For this part of the work we calculated the density, minimum direct gap, volume per atom and formation energy of 17 crystals that contain titanium, using PBEsol as implemented in GPAW, and the results are collected in the table below.

| crystal | structure | density (g/cm³) | minimum direct gap (eV) | volume per atom (Å³) | formation energy (eV/atom) |
|---|---|---|---|---|---|
| ZrHf2TiO8 | P-4m2 | 8.111 | 2.32 | 10.647 | -3.3581 |
| ZrHf2TiO8 | P-42m | 8.101 | 3.42 | 10.660 | -3.4229 |
| ZrHf2TiO8 | I-4 | 7.991 | 3.54 | 10.807 | -3.4184 |
| CdTiO3 | Pnma | 6.344 | 2.20 | 10.903 | -2.2973 |
| MgTiO3 | cubic perovskite | 3.614 | 2.23 | 11.042 | -2.5767 |
| CaTiO3 | I4/mcm | 4.061 | 2.37 | 11.117 | -3.2136 |
| NaTi2BiO6 | I-42m | 6.213 | 2.19 | 11.324 | -2.4545 |
| Y2Ti2O7 | Fd-3m | 5.050 | 2.85 | 11.525 | -3.4279 |
| KTi2BiO6 | Pmm2 | 5.816 | 2.89 | 12.558 | -2.5159 |
| CaTi2PbO6 | Pmm2 | 5.772 | 2.58 | 12.630 | -2.7741 |
| TiSn2O6 | C2 | 5.513 | 3.08 | 12.761 | -2.0781 |
| BaTiO3 | I4/m | 5.146 | 2.75 | 15.051 | -3.0192 |
| TiSnS2O2 | Cmmm | 4.680 | 0.54 | 15.535 | -1.4101 |
| TiPbSO2 | Pmm2 | 6.664 | 0.87 | 15.905 | -1.8005 |
| ZrHf2TiS8 | I-42m | 5.290 | 0.66 | 19.685 | -1.3273 |
| TiSn3S8 | R-3m | 4.123 | 0.48 | 22.169 | -0.6231 |
| Sc2Ti2S7 | C2/m | 2.675 | 0.64 | 23.142 | -1.4597 |

As the volume per atom becomes larger, the formation energy generally becomes higher as well, though a few crystals may depart from this pattern. This tendency does not hold everywhere. BaTiO3 has a larger volume per atom than CdTiO3 (15.051 Å³ against 10.903 Å³), yet its formation energy of -3.0192 eV/atom is lower than the -2.2973 eV/atom of CdTiO3.

Another pair that departs from the tendency is Y2Ti2O7 and ZrHf2TiO8 (P-4m2). Although the volume per atom of Y2Ti2O7 is larger, at 11.525 Å³ compared with 10.647 Å³, its formation energy is lower, with -3.4279 eV/atom against -3.3581 eV/atom for ZrHf2TiO8 (P-4m2). Of all the entries, Sc2Ti2S7 shows the largest volume per atom, namely 23.142 Å³, and ZrHf2TiO8 (P-4m2) the smallest, namely 10.647 Å³. If we group together the 14 crystals that contain oxygen, their mean volume per atom comes to 12.319 Å³, while the other crystals average 21.665 Å³.